# Computed band gap and mean nearest-neighbour distance for crystals that contain yttrium

These are calculated values, not measured ones: band gap and mean nearest-neighbour distance for 10 crystals that contain yttrium, computed with HSE06 using the unnamed code. The mean atomic mass follows from the formula alone and was not computed.

| crystal | structure | band gap (eV) | mean atomic mass (u) | mean nearest-neighbour distance (Å) |
|---|---|---|---|---|
| Ba2YTaO6 | C2/m | 5.1 | 64.1 | 2.174 |
| Y3Si5N9O | Pbcm | 3.8 | 30.5 | 1.810 |
| La3YO6 | Cm | 5.4 | 60.2 | 2.336 |
| LaY3O6 | Cm | 5.5 | 50.2 | 2.259 |
| Y2ZnNiO6 | R-3 | 2.7 | 39.8 | 1.946 |
| La2YO2 | I4/mmm | 0.0 | 79.7 | 2.697 |
| LaYV2O8 | I-4 | 4.5 | 38.1 | 1.828 |
| YScAg2S4 | Cmm2 | 2.0 | 59.7 | 2.592 |
| YN | rock salt | 1.1 | 51.5 | 2.441 |
| Y2CdSiO6 | R-3 | 5.2 | 41.4 | 1.930 |

The mean nearest-neighbour distance ranges from 1.810 Å for Y3Si5N9O up to 2.697 Å for La2YO2. There is a tendency for the mean atomic mass to be higher where the mean nearest-neighbour distance is larger. The trend breaks for YN and Ba2YTaO6. Although YN has the larger mean nearest-neighbour distance of the two (2.441 Å and 2.174 Å), its mean atomic mass is lower, at 51.5 u against 64.1 u.